Table of longitudinal speed of sound, mean nearest-neighbour distance and heat capacity at 300 K for crystals that contain germanium

Below are the longitudinal speed of sound, mean nearest-neighbour distance and heat capacity at 300 K of 14 crystals that contain germanium. These were computed, not measured. We used PBEsol as run in VASP.

```
crystal                longitudinal speed of sound (km/s)  mean nearest-neighbour distance (Å)  isobaric heat capacity at 300 K (J/(K·mol of atoms))
Mg8Ge3Pb (Pm-3m)                                     5.11                                 2.79                                                  23.8
Mg2Ge (Pnma)                                         5.12                                 2.71                                                  24.2
Mg2Ge (P4/nmm)                                       5.30                                 2.70                                                  24.4
CaPd2Ge2 (I4/mmm)                                    4.39                                 2.64                                                  24.9
Li2ZnGe (F-43m)                                      5.02                                 2.63                                                  22.9
PdGe2 (fluorite)                                     4.00                                 2.59                                                  24.8
Hf4Si3GeS4 (I-42m)                                   5.75                                 2.58                                                  22.5
LiAlGe (half-Heusler)                                6.23                                 2.58                                                  22.2
VSiGe (I4mm)                                         7.30                                 2.58                                                  22.8
Mo6SiGe (Pm-3)                                       6.78                                 2.50                                                  23.3
Ge5Sn (I-4m2)                                        4.57                                 2.50                                                  23.5
SiGe (R-3m)                                          6.32                                 2.37                                                  21.7
Si5Ge (P3m1)                                         7.69                                 2.36                                                  20.5
Ca3Ga3GeSn2H3 (R3)                                   4.54                                 2.11                                                  20.4
```

CaPd2Ge2 had the highest heat capacity at 300 K in the table, 24.9 J/(K·mol of atoms). Ca3Ga3GeSn2H3 had the lowest, 20.4 J/(K·mol of atoms). A higher heat capacity at 300 K generally went with a larger mean nearest-neighbour distance. This was a tendency, not a strict rule. An exception appeared with CaPd2Ge2. Its heat capacity at 300 K of 24.9 J/(K·mol of atoms) exceeded the 23.8 J/(K·mol of atoms) of Mg8Ge3Pb. Its mean nearest-neighbour distance of 2.64 Å was nonetheless smaller than that of Mg8Ge3Pb, which was 2.79 Å. Another case went against the trend. We compared Mo6SiGe with Hf4Si3GeS4. The heat capacity at 300 K was higher for Mo6SiGe (23.3 J/(K·mol of atoms) against 22.5 J/(K·mol of atoms)). The mean nearest-neighbour distance of Mo6SiGe was smaller than that of Hf4Si3GeS4, though (2.50 Å against 2.58 Å). The mean heat capacity at 300 K was 24.1 J/(K·mol of atoms) for the 3 crystals that contain magnesium. It was 22.7 J/(K·mol of atoms) for all other crystals.